### Table of density of states near the Fermi level and Fermi velocity for crystals that contain hafnium

Calculated density of states near the Fermi level and Fermi velocity of 12 crystals that contain hafnium (r2SCAN, the unnamed code). Before these calculations, each structure was relaxed with PBEsol. The mean atomic mass requires no calculation, only the formula.

| crystal | DOS within 0.2 eV of the Fermi level (states/eV per atom) | mean Fermi velocity (×10⁵ m/s) | mean atomic mass (u) |
|---|---|---|---|
| HfTaC2 (R-3m) | 0.261 | 7.9 | 96 |
| HfWSiC (R3m) | 0.346 | 4.1 | 101 |
| Hf2Cu (I4/mmm) | 0.456 | 4.1 | 140 |
| Hf2BC (R-3m) | 0.362 | 6.3 | 95 |
| HfTiN2 (R3m) | 0.347 | 5.1 | 64 |
| CaHfAsBr (Pmm2) | 0.615 | 5.6 | 93 |
| HfF2 (I4/mmm) | 0.518 | 3.8 | 72 |
| HfCl2 (fluorite) | 1.319 | 1.9 | 83 |
| ZrHfN2 (R3m) | 0.309 | 6.8 | 74 |
| Hf2PC (R-3m) | 0.275 | 7.4 | 100 |
| ZrHfCO (R3m) | 0.264 | 7.1 | 74 |
| Hf2CN (P-3m1) | 0.263 | 6.0 | 96 |

In most cases a crystal with a higher density of states near the Fermi level has a lower Fermi velocity. Compared with HfWSiC, CaHfAsBr has the higher density of states near the Fermi level (0.615 states/eV per atom against 0.346 states/eV per atom), yet its Fermi velocity of 5.6 ×10⁵ m/s is higher than the 4.1 ×10⁵ m/s of HfWSiC. The 6 crystals that contain carbon have a mean Fermi velocity of 6.5 ×10⁵ m/s, the others one of 4.5 ×10⁵ m/s. HfTaC2 has the highest Fermi velocity (7.9 ×10⁵ m/s), HfCl2 the lowest Fermi velocity (1.9 ×10⁵ m/s).